## The mean nearest-neighbour distance, formation energy and density of crystals that contain selenium

None of the numbers below were measured. The mean nearest-neighbour distance, formation energy and density of these 10 crystals that contain selenium were calculated with PBE in CP2K 2026.2. The average atomic mass comes from the chemical formula rather than from the calculations.

| crystal | structure | mean atomic mass (u) | mean nearest-neighbour distance (Å) | formation energy (eV/atom) | density (g/cm³) |
|---|---|---|---|---|---|
| W4BSe | I-4m2 | 138 | 2.311 | 0.840 | 14.928 |
| SnBi2Se2S | Imm2 | 121 | 3.007 | -0.226 | 7.211 |
| AgSnTeSe | R3m | 108 | 2.923 | -0.241 | 6.846 |
| HgPb2Se3 | Immm | 142 | 2.982 | -0.382 | 8.293 |
| Ta3Se8 | R-3 | 107 | 2.546 | -0.389 | 7.199 |
| Nb3Te5Se | Cm | 111 | 2.734 | -0.411 | 7.098 |
| Al4FeHgSe8 | F-43m | 71 | 2.553 | -0.647 | 5.182 |
| Zn4CdSe5 | I-4m2 | 77 | 2.514 | -0.706 | 5.115 |
| Cs2Pd3Se4 | Fmmm | 100 | 2.792 | -0.742 | 5.314 |
| Sc2ZrAs2SeS | Pmmm | 63 | 2.663 | -1.307 | 4.725 |

W4BSe has the highest formation energy in the table, at 0.840 eV/atom, and Sc2ZrAs2SeS the lowest, at -1.307 eV/atom. The formation energy generally follows the density. Crystals with a higher density mostly show a higher formation energy, even if not all of them do. Ta3Se8 and AgSnTeSe go against this trend. Ta3Se8 has the higher density (7.199 g/cm³ against 6.846 g/cm³), yet its formation energy is lower, at -0.389 eV/atom against -0.241 eV/atom.